The Fermi velocity, degree of spin polarisation near the Fermi level and net spin moment per atom of crystals that contain titanium

For 8 crystals that contain titanium, we calculated the Fermi velocity, degree of spin polarisation near the Fermi level and net spin moment per atom with PBEsol, using SIESTA. The results are collected in the table below. The geometries used throughout were relaxed beforehand with PBE, a different method from the one used for the properties.

| crystal | structure | mean Fermi velocity (×10⁵ m/s) | degree of spin polarisation (%) | net moment per atom (μB) |
|---|---|---|---|---|
| TiMnSbAs | P3m1 | 3.20 | 10 | 0.85 |
| TiN | WC type | 2.71 | 32 | 0.22 |
| TiVMnCo | P4mm | 2.19 | 43 | 0.19 |
| TiAu3 | I4/mmm | 3.48 | 7 | 0.07 |
| TiIn | WC type | 2.50 | 12 | 0.08 |
| TiCo3 | I4/mmm | 2.17 | 68 | 0.77 |
| TiSi2 | fluorite | 3.52 | 17 | 0.11 |
| KTiS2 | R-3m | 2.02 | 53 | 0.23 |

- Looking at the Fermi velocity, the largest value belongs to TiSi2 (3.52 ×10⁵ m/s) and the smallest to KTiS2 (2.02 ×10⁵ m/s).
- As a rule, though not a strict one, the degree of spin polarisation near the Fermi level decreases as the Fermi velocity increases.
- One exception is given by TiSi2 and TiMnSbAs: the Fermi velocity is higher for TiSi2 (3.52 ×10⁵ m/s) than for TiMnSbAs (3.20 ×10⁵ m/s), while the degree of spin polarisation near the Fermi level is higher for TiSi2 (17 %) than for TiMnSbAs (10 %).
- For TiVMnCo and TiCo3 the Fermi velocity is nearly the same, 2.19 ×10⁵ m/s and 2.17 ×10⁵ m/s, whereas the degree of spin polarisation near the Fermi level differs clearly: 43 % for TiVMnCo and 68 % for TiCo3.